I calculated the distance to the site's neighbours and substitution energy of 7 sulfur-doped crystals with MACE-MPA-0, using MACE 0.3.16, and the table lists the results.

```
crystal   crystal structure                                                            defect  mean distance to neighbours (Å)  substitution energy (eV)
Al5Ga3P8               P3m1                                         S-doped, cell of 32 atoms                           2.4722                    −0.353
Ca4Te3Se              Pm-3m                                         S-doped, cell of 32 atoms                           3.0759                     0.094
AlAgO2                 R-3m                                         S-doped, cell of 52 atoms                           2.2638                     3.594
ZrOsP                 P-62m                                         S-doped, cell of 27 atoms                           2.5691                     0.736
SiO2                     P1                                         S-doped, cell of 60 atoms                           2.1173                     4.019
AlP                    Imm2  S-doped, −1% biaxial strain in the (110) plane, cell of 32 atoms                           2.4464                    −0.311
ZnAl2O4              spinel                                         S-doped, cell of 28 atoms                           2.2294                     4.426
```

The largest distance to the site's neighbours in the table belongs to S-doped Ca4Te3Se (3.0759 Å), the smallest to S-doped SiO2 (2.1173 Å). A higher substitution energy mostly goes with a smaller distance to the site's neighbours in this table. The distance to the site's neighbours of S-doped Ca4Te3Se is larger than that of S-doped Al5Ga3P8 (3.0759 Å against 2.4722 Å), even though S-doped Ca4Te3Se has the higher substitution energy (0.094 eV against −0.353 eV). Among the crystals that contain oxygen, 3 in all, the distance to the site's neighbours averages 2.2035 Å. The remaining crystals average 2.6409 Å.

I treat the defects as neutral and take their energies for atoms exchanged with the pure elements.